### Calculated minimum direct gap and formation energy of crystals of space group R-3c

Calculations with PBE in CP2K 2026.2 gave the minimum direct gap and formation energy shown below for 9 crystals of space group R-3c. The mean atomic mass is given for reference. It comes from the formula, not from the calculations.

<table>
<tr><th>crystal</th><th>minimum direct gap (eV)</th><th>mean atomic mass (u)</th><th>formation energy (eV/atom)</th></tr>
<tr><td>LuYO3</td><td>3.1</td><td>62.4</td><td>-3.3876</td></tr>
<tr><td>Sr3ZnPtO6</td><td>2.5</td><td>56.3</td><td>-2.0070</td></tr>
<tr><td>LuCrO3</td><td>1.9</td><td>55.0</td><td>-2.7329</td></tr>
<tr><td>LuAlO3</td><td>5.0</td><td>50.0</td><td>-3.2232</td></tr>
<tr><td>LaCrO3</td><td>1.7</td><td>47.8</td><td>-2.7884</td></tr>
<tr><td>GaInO3</td><td>1.2</td><td>46.5</td><td>-1.5413</td></tr>
<tr><td>ScInO3</td><td>1.9</td><td>41.6</td><td>-2.4003</td></tr>
<tr><td>NbCuO3</td><td>0.4</td><td>40.9</td><td>-1.8343</td></tr>
<tr><td>YCrO3</td><td>1.8</td><td>37.8</td><td>-2.7965</td></tr>
</table>

Crystals with a larger minimum direct gap mostly have a higher mean atomic mass as well. The tendency does not hold for LuAlO3 and Sr3ZnPtO6. Although LuAlO3 has the larger minimum direct gap, 5.0 eV against 2.5 eV, its mean atomic mass of 50.0 u is lower than the 56.3 u of Sr3ZnPtO6. ScInO3 also runs against the tendency. Its minimum direct gap is larger than that of LaCrO3 (1.9 eV against 1.7 eV), yet its mean atomic mass is lower than that of LaCrO3 (41.6 u against 47.8 u). Mean minimum direct gap: 3.3 eV for the 3 crystals that contain lutetium, 1.6 eV for the rest.